## Calculated effective electron mass and minimum direct gap across crystals that contain carbon

The values of effective electron mass and minimum direct gap in the table come from PBE calculations in CP2K on 6 crystals that contain carbon. The crystal structures stem from an earlier PBEsol relaxation. The mean atomic mass does not come from the calculations but follows from the formula.

| crystal | structure | electron mass (mₑ) | minimum direct gap (eV) | mean atomic mass (u) |
|---|---|---|---|---|
| Si3CO8 | C2 | 0.9 | 6.35 | 18.69 |
| SiCO4 | P6_3 | 0.6 | 6.26 | 17.35 |
| GeSiC2 | P3m1 | 0.3 | 3.56 | 31.18 |
| Na2SiSnCO7 | P2_1/m | 0.6 | 3.26 | 26.40 |
| Si6SnC7 | R3m | 0.5 | 2.41 | 26.52 |
| Ag2CO3 | P2_1/m | 0.8 | 1.26 | 45.96 |

Crystals with a higher mean atomic mass mostly have a smaller minimum direct gap. Si3CO8 and SiCO4 run against this tendency: Si3CO8 has the higher mean atomic mass of the two (18.69 u against 17.35 u), yet its minimum direct gap, 6.35 eV, is larger than that of SiCO4, 6.26 eV. The minimum direct gap reaches its maximum for Si3CO8 (6.35 eV) and its minimum for Ag2CO3 (1.26 eV).